A look at the densities of states near the Fermi level of crystals that contain zirconium

I ran PBEsol calculations in Quantum ESPRESSO 7.5 for 16 crystals that contain zirconium, and the table collects the resulting densities of states near the Fermi level. The atomic positions and cells had been relaxed with PBE before I ran these calculations. I include the mean atomic mass for reference. It depends only on the formula.

| crystal | structure | DOS within 0.2 eV of the Fermi level (states/eV per atom) | mean atomic mass (u) |
|---|---|---|---|
| ZrNbC2 | R-3m | 0.32 | 52 |
| ZrN | rock salt | 0.34 | 53 |
| ZrHfN2 | P4/nmm | 0.31 | 74 |
| ZrCrF6 | Fm-3m | 0.51 | 32 |
| ZrTa2Si4Ge2 | C2 | 0.23 | 79 |
| Ba2ZrRuO6 | Fm-3m | 0.27 | 56 |
| ZrTi2N3 | P-3m1 | 0.37 | 38 |
| ZrNb2N3 | Immm | 0.39 | 53 |
| ZrTiNbO6 | P3m1 | 0.49 | 36 |
| ZrTi3Si4 | Pm | 0.31 | 43 |
| Zr3Al | Cu3Au type | 0.75 | 75 |
| ZrTaN2 | P3m1 | 0.71 | 75 |
| ZrSi2 | Cmcm | 0.24 | 49 |
| ZrNbO4 | P4/mmm | 0.75 | 41 |
| Zr3Ti3In2C2 | P4mm | 0.66 | 67 |
| ZrSi | Cmmm | 0.50 | 60 |

Here the mean atomic mass and the density of states near the Fermi level appear to go their own ways.

Whether each of these crystals can be made is not something these calculations reveal, and some of them are known only on paper.